Longitudinal speed of sound, transverse speed of sound, Poisson's ratio and density of states near the Fermi level of crystals that contain titanium

What follows is a table of 6 crystals that contain titanium. The longitudinal speed of sound, transverse speed of sound, Poisson's ratio and density of states near the Fermi level given for each were calculated in VASP with PBEsol.

```
crystal      structure  longitudinal speed of sound (km/s)  transverse speed of sound (km/s)  Poisson's ratio  DOS within 0.2 eV of the Fermi level (states/eV per atom)
TiTc         CsCl type                                 6.3                               3.2             0.33                                                       0.81
Ti3Co3Si2Ge      P-62m                                 7.2                               4.0             0.28                                                       0.75
TiSi2           P6_222                                 8.7                               5.4             0.19                                                       0.41
LiTiO2        I4_1/amd                                 9.3                               5.7             0.21                                                       0.30
LiTiO2          P4/mmm                                 9.6                               5.6             0.24                                                       0.27
TiSi2             Cmcm                                 8.5                               5.3             0.18                                                       0.26
```

The highest density of states near the Fermi level in the table belongs to TiTc (0.81 states/eV per atom), the lowest to TiSi2 (Cmcm) (0.26 states/eV per atom). As a broad tendency, the crystals with the higher density of states near the Fermi level are also those with the higher Poisson's ratio, but the tendency admits exceptions. The tendency does not hold for TiSi2 (P6_222) and LiTiO2 (P4/mmm). Here the crystal with the higher density of states near the Fermi level, TiSi2 (P6_222) (0.41 states/eV per atom against 0.27 states/eV per atom), has the lower Poisson's ratio: 0.19 against 0.24.